# Calculated formation energy and mean nearest-neighbour distance for crystals that contain hafnium

This table gives calculated values of the formation energy and mean nearest-neighbour distance for 8 crystals that contain hafnium. All calculations were carried out with r2SCAN in VASP.

```
crystal              formation energy (eV/atom)  mean nearest-neighbour distance (Å)
HfSiGeSnO8 (P-1)                        −2.5218                               1.8605
Zr2HfGeO8 (C222)                        −3.2511                               1.9760
HfTiTa2N4 (P2/m)                        −1.5081                               2.1827
ZrHfTiN3 (P2/m)                         −1.9560                               2.2050
Ca3Hf3Cd2C2 (P-4m2)                     −0.1442                               2.5106
HfTiNb2Si8 (P2)                         −0.5010                               2.5604
HfTaSi (Ima2)                           −0.6850                               2.6508
Hf4CdPt (C2/m)                          −0.4315                               2.9216
```

The formation energy ranges from −3.2511 eV/atom for Zr2HfGeO8 to −0.1442 eV/atom for Ca3Hf3Cd2C2. The formation energy and the mean nearest-neighbour distance broadly move together. A crystal with a higher formation energy will usually have a larger mean nearest-neighbour distance, though not always. Compare Ca3Hf3Cd2C2 with HfTaSi: Ca3Hf3Cd2C2 has the higher formation energy (−0.1442 eV/atom against −0.6850 eV/atom) but the smaller mean nearest-neighbour distance (2.5106 Å against 2.6508 Å). These results do not show whether each crystal can be made, and a number of them are purely hypothetical.